## Crystals of two elements: elastic constant C44 and volume per atom

Calculations with GFN1-xTB in tblite provide the elastic constant C44 and volume per atom of the 13 crystals of two elements gathered in the table below.

| crystal | structure | C44 (GPa) | volume per atom (Å³) |
|---|---|---|---|
| Ge2Sn | P3m1 | 22.7 | 26.90 |
| Si5Sn3 | P-4m2 | 34.0 | 25.68 |
| Si2Sn | P3m1 | 25.4 | 25.19 |
| Si5Sn | P31m | 29.0 | 23.32 |
| Ge4C | I-4m2 | 44.9 | 19.23 |
| WS2 | P6_3/mmc | 12.4 | 17.08 |
| Ge2C | Fd-3m | 35.8 | 15.22 |
| TiIr7 | Fm-3m | 156.9 | 14.96 |
| Ge7C5 | R3 | 53.3 | 14.51 |
| RuO2 | Pa-3 | 83.8 | 9.72 |
| SiC2 | P3m1 | 155.3 | 9.43 |
| SiC3 | P-4m2 | 278.0 | 8.21 |
| BN | wurtzite | 308.7 | 5.91 |

Among these crystals the elastic constant C44 is highest for BN, at 308.7 GPa, and lowest for WS2, at 12.4 GPa. Comparing the volume per atom with the elastic constant C44, one finds that a larger volume per atom goes with a lower elastic constant C44 in most of the table. A departure from this tendency is seen for Si5Sn3 and WS2. Of the two, Si5Sn3 has the larger volume per atom, 25.68 Å³ compared with 17.08 Å³, whereas its elastic constant C44, 34.0 GPa, is higher than the 12.4 GPa of WS2. The comparison of TiIr7 with RuO2 also runs against the trend. With a volume per atom of 14.96 Å³, TiIr7 exceeds the 9.72 Å³ of RuO2 and thus has the larger volume per atom, but its elastic constant C44 (156.9 GPa) is higher than the value of 83.8 GPa obtained for RuO2. Although the volume per atom of Ge2C (15.22 Å³) is close to that of TiIr7 (14.96 Å³), the two are clearly apart in elastic constant C44, with 35.8 GPa against 156.9 GPa.